Notes on crystals that contain silicon: maximum zone-centre phonon frequency without LO shift and bulk modulus

The table lists 8 crystals that contain silicon with their maximum zone-centre phonon frequency without LO shift and bulk modulus. All values were calculated with MACE-MPA-0 in MACE.

```json
[
  {"crystal": "Si5SnPbC5", "structure": "Cm", "max. phonon at Γ, no LO shift (cm⁻¹)": 773, "bulk modulus (GPa)": 83.07},
  {"crystal": "Ti3Co2Ni2Si5", "structure": "Pmm2", "max. phonon at Γ, no LO shift (cm⁻¹)": 332, "bulk modulus (GPa)": 147.85},
  {"crystal": "Pd6Si2Ge", "structure": "P-6", "max. phonon at Γ, no LO shift (cm⁻¹)": 347, "bulk modulus (GPa)": 160.89},
  {"crystal": "Ti3WSi4", "structure": "Pmmm", "max. phonon at Γ, no LO shift (cm⁻¹)": 378, "bulk modulus (GPa)": 172.19},
  {"crystal": "TiTaSi", "structure": "Ima2", "max. phonon at Γ, no LO shift (cm⁻¹)": 343, "bulk modulus (GPa)": 177.43},
  {"crystal": "Ti2NbSi6", "structure": "C222", "max. phonon at Γ, no LO shift (cm⁻¹)": 397, "bulk modulus (GPa)": 191.10},
  {"crystal": "TaNbSi", "structure": "Ima2", "max. phonon at Γ, no LO shift (cm⁻¹)": 355, "bulk modulus (GPa)": 244.31},
  {"crystal": "Ta7WSi2C6", "structure": "Cm", "max. phonon at Γ, no LO shift (cm⁻¹)": 615, "bulk modulus (GPa)": 267.48}
]
```

No clear connection between the maximum zone-centre phonon frequency without LO shift and the bulk modulus can be seen here. At the top of the range lies Si5SnPbC5, with a maximum zone-centre phonon frequency without LO shift of 773 cm⁻¹. At the bottom lies Ti3Co2Ni2Si5, with 332 cm⁻¹. Of the crystals listed, 4 contain titanium. Their mean maximum zone-centre phonon frequency without LO shift is 362 cm⁻¹. The mean for the remainder is 522 cm⁻¹.